## Calculated density of states near the Fermi level and maximum atomic spin moment for point defects in crystals that contain nitrogen

Below are 7 point defects in crystals that contain nitrogen. For each, the density of states near the Fermi level and maximum atomic spin moment were calculated with PBE, using VASP 6.6.1.

| crystal | crystal structure | defect | DOS within 0.4 eV of the Fermi level (states/eV per atom) | max. spin moment of an atom (μB) |
|---|---|---|---|---|
| Ta4Co2N | Fd-3m | H interstitial, cell of 29 atoms | 0.885 | 0.7 |
| NbWCN | P3m1 | 16.7% Ti | 0.424 | 0.4 |
| ZrHfCrN3 | P3m1 | N interstitial, cell of 37 atoms | 0.285 | 2.4 |
| ZrHfTi2N4 | Cmmm | V-doped, cell of 32 atoms | 0.429 | 0.8 |
| Hf2CrN3 | P-3m1 | 25% Zr | 0.323 | 2.1 |
| Fe3N | P6_322 | S-doped, cell of 24 atoms | 0.906 | 2.1 |
| Mn3SnN | R-3m | P-doped, cell of 30 atoms | 0.671 | 2.7 |

- Here the density of states near the Fermi level does not follow the maximum atomic spin moment in any clear way.
- Among these crystals, the density of states near the Fermi level of S-doped Fe3N is highest, namely 0.906 states/eV per atom. That of the N interstitial in ZrHfCrN3 is lowest, namely 0.285 states/eV per atom.
- Of the crystals listed, 3 contain hafnium. Their mean density of states near the Fermi level is 0.346 states/eV per atom. The mean for the remainder is 0.722 states/eV per atom.